**Computed density of states near the Fermi level and defect formation energy for point defects in crystals that contain tin**

Calculated values of the density of states near the Fermi level and defect formation energy for 7 point defects in crystals that contain tin are summarized below. The calculations used rVV10 as implemented in VASP.

```
crystal      crystal structure                                              defect  DOS within 0.4 eV of the Fermi level (states/eV per atom)  defect formation energy (eV)
Sn2TeSeS2                   P1          Te vacancy (site 1 of 2), cell of 23 atoms                                                      0.273                           0.4
TaSn4S10                 P-3m1           S vacancy (site 3 of 5), cell of 44 atoms                                                      0.274                           2.1
WSnTeSeS2                 P3m1                 Te-on-Se antisite, cell of 24 atoms                                                      0.313                           0.5
Ge2SnSb2Te6                R3m          Te vacancy (site 6 of 6), cell of 32 atoms                                                      0.337                           1.9
VPtSnS6                     Cm  S vacancy (next to 2 Sn and 1 V), cell of 26 atoms                                                      0.370                           1.0
SnPbTeSe2                  R3m                        Pb vacancy, cell of 34 atoms                                                      0.510                           2.1
VSnTe4                    P2/m                    C interstitial, cell of 25 atoms                                                      0.689                           2.8
```

The values of the density of states near the Fermi level span a range between the Te vacancy in Sn2TeSeS2, at 0.273 states/eV per atom, and the C interstitial in VSnTe4, at 0.689 states/eV per atom. Crystals with a higher defect formation energy tend to have a higher density of states near the Fermi level as well, although the trend is not strict.

The S vacancy in TaSn4S10 runs against this trend. Its defect formation energy is higher than that of the S vacancy in VPtSnS6 (2.1 eV against 1.0 eV), yet its density of states near the Fermi level is lower (0.274 states/eV per atom against 0.370 states/eV per atom). Averaged over the 4 crystals that contain sulfur, the density of states near the Fermi level is 0.307 states/eV per atom. For the remaining crystals, the average is 0.512 states/eV per atom.

Only neutral defects are considered, and the pure elements serve as the source and sink for the exchanged atoms.